Calculated values of band gaps follow for 7 crystals of two elements. Method: HSE06. Program: VASP 6.6.1. The structures had been relaxed beforehand with r2SCAN. Mean atomic mass is not a calculated result. It follows from the formula.

\begin{tabular}{lrrr}
\hline
crystal & structure & band gap (eV) & mean atomic mass (u) \\
\hline
ZrTe & NiAs type & 0.0 & 109 \\
ZrSe2 & Pca2\_1 & 1.3 & 83 \\
InP & WC type & 0.0 & 73 \\
CdS & P6\_3mc & 2.2 & 72 \\
CeO2 & fluorite & 3.5 & 57 \\
Si2Ge & P-3m1 & 1.0 & 43 \\
BeO & zinc blende & 8.7 & 13 \\
\hline
\end{tabular}

Broadly, as the band gap rises here, the mean atomic mass falls. CdS goes against this. Its band gap is larger than that of Si2Ge (2.2 eV against 1.0 eV), yet its mean atomic mass is higher (72 u against 43 u).